The following density and volume per atom of 9 crystals of space group Cmmm were calculated with VASP at the PBE level. The formula alone fixes the mean atomic mass, so this column is not a computed result.

```json
[
  {"crystal": "B2P", "density (g/cm³)": 2.7, "volume per atom (Å³)": 10.61, "mean atomic mass (u)": 17.5},
  {"crystal": "Be4Se", "density (g/cm³)": 3.0, "volume per atom (Å³)": 12.63, "mean atomic mass (u)": 23.0},
  {"crystal": "Mg5Se", "density (g/cm³)": 1.9, "volume per atom (Å³)": 28.50, "mean atomic mass (u)": 33.4},
  {"crystal": "OsH4", "density (g/cm³)": 11.0, "volume per atom (Å³)": 5.87, "mean atomic mass (u)": 38.9},
  {"crystal": "SiGe2C2", "density (g/cm³)": 3.6, "volume per atom (Å³)": 18.38, "mean atomic mass (u)": 39.5},
  {"crystal": "Na2Ru", "density (g/cm³)": 3.9, "volume per atom (Å³)": 20.85, "mean atomic mass (u)": 49.0},
  {"crystal": "ZnBe2Se3", "density (g/cm³)": 4.6, "volume per atom (Å³)": 19.31, "mean atomic mass (u)": 53.4},
  {"crystal": "GaIn3SbN", "density (g/cm³)": 5.1, "volume per atom (Å³)": 29.61, "mean atomic mass (u)": 91.7},
  {"crystal": "Dy3Br", "density (g/cm³)": 7.9, "volume per atom (Å³)": 29.67, "mean atomic mass (u)": 141.9}
]
```

The volume per atom ranges from 5.87 Å³ for OsH4 to 29.67 Å³ for Dy3Br. The volume per atom tends to follow the mean atomic mass: a higher mean atomic mass usually comes with a larger volume per atom.

The tendency does not hold for OsH4 and Be4Se. With a higher mean atomic mass (38.9 u against 23.0 u), OsH4 still has a smaller volume per atom (5.87 Å³ against 12.63 Å³). Another counterexample comes from SiGe2C2, whose mean atomic mass (39.5 u) is higher than that of Mg5Se (33.4 u). Its volume per atom, however, is smaller, at 18.38 Å³ versus 28.50 Å³ for Mg5Se.